The table below lists density, formation energy and mean nearest-neighbour distance for 10 crystals of three elements. All values were calculated at the PET-OMAD-S level with UPET.

```
crystal            density (g/cm³)  formation energy (eV/atom)  mean nearest-neighbour distance (Å)
Al3Si6N11 (P4bm)             3.083                       -0.88                                1.757
Sc5Al2N7 (C2/m)              4.306                       -1.82                                2.140
InCN2 (P6_3/mmc)             4.507                        0.18                                1.541
YAl4N5 (Immm)                4.592                       -1.28                                2.031
Mg3BiSb (C2/m)               5.040                       -0.31                                2.896
Cd4SeS3 (Amm2)               5.076                       -0.61                                2.536
SrCuSb (P6_3/mmc)            6.008                       -0.71                                2.846
CaPbTe2 (P4/mmm)             6.419                       -1.01                                3.191
ScPb3S4 (Pm-3m)              6.957                       -0.76                                2.873
CdPbTe2 (Cm)                 7.963                       -0.31                                3.055
```

Of the crystals listed, CaPbTe2 has the largest mean nearest-neighbour distance, at 3.191 Å, and InCN2 the smallest, at 1.541 Å. There is a tendency for the density to be higher in crystals whose mean nearest-neighbour distance is larger, with some exceptions. A counterexample is Mg3BiSb against SrCuSb: its mean nearest-neighbour distance is larger (2.896 Å against 2.846 Å), but its density of 5.040 g/cm³ is lower than the 6.008 g/cm³ of SrCuSb.